Table of minimum direct gaps for crystals that contain oxygen

For 11 crystals that contain oxygen, the minimum direct gaps were calculated with LDA using FLEUR, and the results are given below. The crystal structures were relaxed beforehand with rev-vdW-DF2. Mean atomic masses come from the formulas, not from the calculations.

```
crystal    structure  mean atomic mass (u)  minimum direct gap (eV)
SnPb3O4         P4mm                100.54                    1.765
SnPbO2          P4mm                 89.48                    1.831
SnPbO2          Imma                 89.48                    1.732
BaSnO2        P4/nmm                 72.01                    2.264
WO2         P6_3/mmc                 71.95                    1.485
CdSn3O4         C2/m                 66.57                    1.010
CdSn3O4           Cm                 66.57                    0.943
GeSn3O4           Cm                 61.59                    1.649
SrSnO2          P4mm                 59.58                    1.321
Mg2CdPbO4       P4mm                 54.03                    0.987
AgPO3            R3m                 37.37                    1.384
```

Crystals with a higher mean atomic mass mostly have a larger minimum direct gap as well. The tendency does not hold for CdSn3O4 (Cm) and AgPO3. Although the mean atomic mass of CdSn3O4 (Cm), 66.57 u, is higher than that of AgPO3, 37.37 u, its minimum direct gap of 0.943 eV is smaller than the 1.384 eV of AgPO3. SnPb3O4 compared with BaSnO2 gives a second exception. Its mean atomic mass is higher (100.54 u against 72.01 u), and its minimum direct gap is nevertheless smaller (1.765 eV against 2.264 eV). The 3 crystals that contain cadmium have a mean minimum direct gap of 0.980 eV, the others one of 1.679 eV.